# Table of shear modulus, elastic constant C12 and density for crystals that contain nickel

The table lists the shear modulus, elastic constant C12 and density of 16 crystals that contain nickel, calculated with SevenNet-0 in SevenNet.

| crystal | shear modulus (GPa) | C12 (GPa) | density (g/cm³) |
|---|---|---|---|
| Co3Ni3Ru2 (P4mm) | 62 | 203.58 | 9.98 |
| Co3Ni3Pd (R3m) | 62 | 191.68 | 9.26 |
| CoNiPt (P4/nmm) | 59 | 190.66 | 13.78 |
| FeNiPt2 (P4/mmm) | 67 | 167.02 | 15.44 |
| AlNiAgRu (F-43m) | 12 | 137.39 | 8.60 |
| Al4Ni3Ag (P4/mmm) | 35 | 132.96 | 6.20 |
| NiCu3 (Cu3Au type) | 42 | 132.68 | 8.94 |
| CoNi8 (I4/mmm) | 81 | 123.91 | 9.00 |
| YCo4Ni (P-6m2) | 51 | 116.84 | 7.67 |
| Al3NiPt (P3m1) | 38 | 114.33 | 7.35 |
| CoNi3Pd4 (R-3m) | 52 | 105.27 | 10.21 |
| Mg2Ni2Sn (P4/mbm) | 21 | 96.38 | 5.71 |
| Ni2AuSn3 (P6_3/mmc) | 23 | 82.45 | 9.61 |
| NiAgIr2 (P4mm) | 61 | 72.06 | 16.00 |
| Mn2Fe3Ni4Pd (P4mm) | 56 | 61.40 | 8.56 |
| MnCd2NiS4 (P3m1) | 13 | 42.01 | 4.38 |

The density and the shear modulus tend to rise together in this table. One departure from the trend concerns CoNiPt and CoNi8. The density is 13.78 g/cm³ for CoNiPt and 9.00 g/cm³ for CoNi8, while the shear modulus is 59 GPa and 81 GPa respectively, so the shear modulus of CoNiPt is lower. The mean density is 12.19 g/cm³ for the 3 crystals that contain platinum and 8.78 g/cm³ for all other crystals in the table.